### Formation energy and density of crystals of space group R-3m: calculated values

For 8 crystals of space group R-3m, I calculated the formation energy and density with PBEsol in VASP. The results are in the table below.

```
crystal,formation energy (eV/atom),density (g/cm³)
Ta2C,-0.51,15.079
Ta7Ni6,-0.28,14.712
Ta6Co7,-0.28,14.480
CoRu,0.20,11.160
Sr2CdHg4Sn,-0.46,9.848
BaInAg2,-0.26,6.960
Ti3NbN4,-1.78,6.322
Cu2PF,-0.49,6.038
```

Across these crystals, the density and the formation energy vary without any clear relation to each other. In the table, CoRu has the highest formation energy and Ti3NbN4 the lowest formation energy, with values of 0.20 eV/atom and -1.78 eV/atom respectively.